Crystals that contain barium: calculated band gap, basal-plane lattice thermal conductivity at 300 K and minimum optical phonon frequency

The table lists 6 crystals that contain barium with their band gap, basal-plane lattice thermal conductivity at 300 K and minimum optical phonon frequency, calculated with r2SCAN in the unnamed code.

```
crystal	band gap (eV)	basal-plane lattice thermal conductivity at 300 K (W/(m K))	min. optical phonon at Γ (cm⁻¹)
BaWO4 (I4_1/a)	5.253	3	62.17
BaO (P6_3/mmc)	2.530	6	78.32
Ba2ZrTiO6 (P4mm)	2.856	6	90.37
Ba2ScTaO6 (Fm-3m)	3.628	7	111.84
Ba2TiSnO6 (P4mm)	3.075	8	96.40
Ba3HfSn2O9 (P-3m1)	3.367	8	98.87
```

The minimum optical phonon frequency and the basal-plane lattice thermal conductivity at 300 K tend to rise together: a higher minimum optical phonon frequency usually means a higher basal-plane lattice thermal conductivity at 300 K. Ba2ScTaO6 and Ba2TiSnO6 go against this tendency: Ba2ScTaO6 has the higher minimum optical phonon frequency (111.84 cm⁻¹ against 96.40 cm⁻¹), yet its basal-plane lattice thermal conductivity at 300 K, 7 W/(m K), is lower than that of Ba2TiSnO6, 8 W/(m K). Among these crystals, BaWO4 has the lowest minimum optical phonon frequency, 62.17 cm⁻¹, while that of Ba2ScTaO6 is highest, 111.84 cm⁻¹.